## Exercise: comparing formation energy and density of states near the Fermi level across crystals that contain niobium

We start from a table of 10 crystals that contain niobium. The columns give the formation energy and density of states near the Fermi level, which were obtained from LDA calculations run in GPAW 26.7.0.

```
crystal        structure  formation energy (eV/atom)  DOS within 0.2 eV of the Fermi level (states/eV per atom)
TaNbRu6           P4/mmm                       -0.15                                                        1.1
HfNbCr2Al2C2        P3m1                       -0.38                                                        0.5
Ti3NbSi4            Pmmm                       -0.56                                                        0.6
NbIr3         Cu3Au type                       -0.63                                                        0.4
Nb3Co3Si2Ge          P-6                       -0.65                                                        0.9
Hf2TaNbCN3          P4mm                       -1.53                                                        0.3
HfTaNb2N4           Pmm2                       -1.69                                                        0.3
SrNbTeO2          P4/mmm                       -1.95                                                        0.4
Sr2LaNbO6         P4/mmm                       -3.00                                                        0.2
BaSrNb2O6         P4/mmm                       -3.27                                                        0.2
```

Comparing the columns, crystals with a higher density of states near the Fermi level mostly have a higher formation energy as well. A departure from this is found for Nb3Co3Si2Ge and HfNbCr2Al2C2. Although the density of states near the Fermi level of Nb3Co3Si2Ge is higher (0.9 states/eV per atom versus 0.5 states/eV per atom), its formation energy is lower (-0.65 eV/atom versus -0.38 eV/atom).